Crystals of space group I4/mmm that contain carbon: lattice parameter a and formation energy

The data set covers 9 crystals of space group I4/mmm that contain carbon. Their lattice parameter a and formation energy are computed values, from PBE calculations run in GPAW. Please note that the mean atomic mass is fixed by the formula alone and is not one of the calculated quantities.

```
crystal,a (Å),mean atomic mass (u),formation energy (eV/atom)
Ta2NbC3,3.1626,82,-0.66
YAg2B2C,3.7829,56,-0.09
MgC2,3.6448,16,0.36
SrC2,4.1179,37,-0.06
Ti2WC3,3.0755,53,-0.62
YNi2B2C,3.5358,40,-0.54
BaC2,4.3925,54,0.00
LaC2,3.9477,54,-0.25
LuNi2B2C,3.4688,54,-0.51
```

Across the set, lattice parameter a ranges from 3.0755 Å for Ti2WC3 to 4.3925 Å for BaC2. Sorting the table by lattice parameter a shows that the formation energy is mostly higher where the lattice parameter a is larger, though not in every case. The trend does not hold for SrC2 and MgC2. Although SrC2 has the larger lattice parameter a of the two (4.1179 Å versus 3.6448 Å), its formation energy of -0.06 eV/atom is lower than that of MgC2 (0.36 eV/atom).

Calculations of this kind cannot tell whether every crystal listed here can be made. Some are known only as theoretical structures.